For 13 crystals with the cubic perovskite structure we calculated the formation energy and lattice parameter a with MACE-MPA-0 in MACE, and the results are in the table below. The mean atomic mass column is taken from the formula rather than from the calculations.

```
crystal  mean atomic mass (u)  formation energy (eV/atom)  a (Å)
AlInO3                     38                     -2.0186   3.73
YTiO3                      37                     -3.1310   3.90
TiGaO3                     33                     -2.0587   3.91
PbGeO3                     66                     -1.4457   3.91
BaGeO3                     52                     -2.1991   3.98
NaNbO3                     33                     -2.5550   4.01
CaTaO3                     54                     -2.9199   4.02
MgTlH3                     46                      0.0231   4.02
GeSnO3                     48                     -1.1251   4.05
HfCdO3                     68                     -2.4159   4.09
SrHfO3                     63                     -3.5229   4.14
BaBiO3                     79                     -1.9578   4.42
SrGeSe3                    79                     -0.6697   5.13
```

There is a rough trend that the mean atomic mass is higher where the lattice parameter a is larger. MgTlH3 and PbGeO3 do not follow this. The lattice parameter a of MgTlH3 is larger (4.02 Å versus 3.91 Å), but its mean atomic mass of 46 u is lower than the 66 u of PbGeO3.

TiGaO3 and AlInO3 are a further case. With a lattice parameter a of 3.91 Å against 3.73 Å, TiGaO3 has the larger lattice parameter a, and still its mean atomic mass is lower: 33 u for TiGaO3, 38 u for AlInO3. SrGeSe3 comes out with the largest lattice parameter a, at 5.13 Å, while AlInO3 has the smallest lattice parameter a, at 3.73 Å.